This table contains calculated values of shear modulus and Debye temperature for 18 crystals of two elements. The calculations used PBEsol and were carried out in the unnamed plane-wave code. The column for mean atomic mass is derived from the composition alone.

```
crystal	shear modulus (GPa)	elastic Debye temperature (K)	mean atomic mass (u)
TaNi (P4/nmm)	87.0	343.0	119.8
Ga7In (I4/mmm)	10.7	161.0	75.4
AuP2 (P2_1/c)	36.4	271.2	86.3
TiSi2 (Fddd)	120.3	734.8	34.7
ZnO (wurtzite)	40.3	391.2	40.7
Ta3Nb (Fm-3m)	62.7	263.6	158.9
PdSn2 (fluorite)	22.6	194.7	114.6
WMo3 (Fm-3m)	131.1	429.5	117.9
Al2Co (antifluorite)	52.6	478.3	37.6
LaS (rock salt)	43.5	313.2	85.5
ZrO2 (P4_2/nmc)	74.6	521.0	41.1
TaSi2 (Fddd)	121.0	493.7	79.0
Nb8Sn (I4/mmm)	39.0	270.0	95.8
CdO (wurtzite)	16.1	208.8	64.2
CeO2 (fluorite)	80.2	469.6	57.4
TaIr (P4/mmm)	121.6	330.2	186.6
PbSe (rock salt)	30.3	206.5	143.1
PbS (rock salt)	33.1	232.2	119.6
```

Crystals with a higher shear modulus mostly have a higher Debye temperature as well. TaIr and Al2Co deviate from this tendency. TaIr has the higher shear modulus of the two (121.6 GPa against 52.6 GPa), yet its Debye temperature is lower than that of Al2Co (330.2 K against 478.3 K).